Calculated density and density of states near the Fermi level for 14 crystals of space group Cmmm are given in the table. The calculations used PBEsol as implemented in VASP. The mean atomic mass follows from the formula alone and was not calculated.

\begin{tabular}{lrrr}
\hline
crystal & density (g/cm³) & DOS within 0.2 eV of the Fermi level (states/eV per atom) & mean atomic mass (u) \\
\hline
Cd3SnSe4 & 6.89 & 0.16 & 96 \\
CaCd2S3 & 4.23 & 0.18 & 60 \\
W2Te3O3 & 7.17 & 0.44 & 100 \\
TaNbMo4 & 11.37 & 0.44 & 110 \\
VGeO4 & 5.40 & 0.50 & 31 \\
WSi & 12.35 & 0.58 & 106 \\
GeTeSe4 & 5.42 & 0.62 & 86 \\
Zr4CN & 6.68 & 0.63 & 65 \\
ZrTiNi4Si4 & 6.18 & 0.67 & 49 \\
Fe2CoPd & 9.51 & 0.74 & 69 \\
CoPd & 10.84 & 1.00 & 83 \\
FePt3 & 18.55 & 1.00 & 160 \\
Co2NiCu & 9.39 & 1.18 & 60 \\
TiTa3 & 14.11 & 1.60 & 148 \\
\hline
\end{tabular}

At the upper end of the density values is FePt3 with 18.55 g/cm³. At the lower end is CaCd2S3 with 4.23 g/cm³. The mean atomic mass and the density broadly rise together. Crystals with a higher mean atomic mass mostly also have a higher density. Compare GeTeSe4 with Co2NiCu. The mean atomic mass is 86 u for GeTeSe4 and 60 u for Co2NiCu, so it is higher for GeTeSe4, yet the density of GeTeSe4, 5.42 g/cm³, is lower than the 9.39 g/cm³ of Co2NiCu. Although its atoms are heavier, GeTeSe4 is the less dense of the two. The reason is its larger volume per atom, 26.3 Å³ compared with 10.6 Å³ for Co2NiCu, since density is mean atomic mass over volume per atom. A comparison of Cd3SnSe4 with Fe2CoPd also runs against the trend. With 96 u against 69 u, Cd3SnSe4 has the higher mean atomic mass, but its density of 6.89 g/cm³ is lower than that of Fe2CoPd, which is 9.51 g/cm³. The comparison is explained by the volumes per atom. Those of Cd3SnSe4 and Fe2CoPd are 23.3 Å³ and 12.1 Å³, respectively, so the greater room taken by the atoms of Cd3SnSe4 gives it the lower density even though they are heavier, density being mass per atom over volume per atom.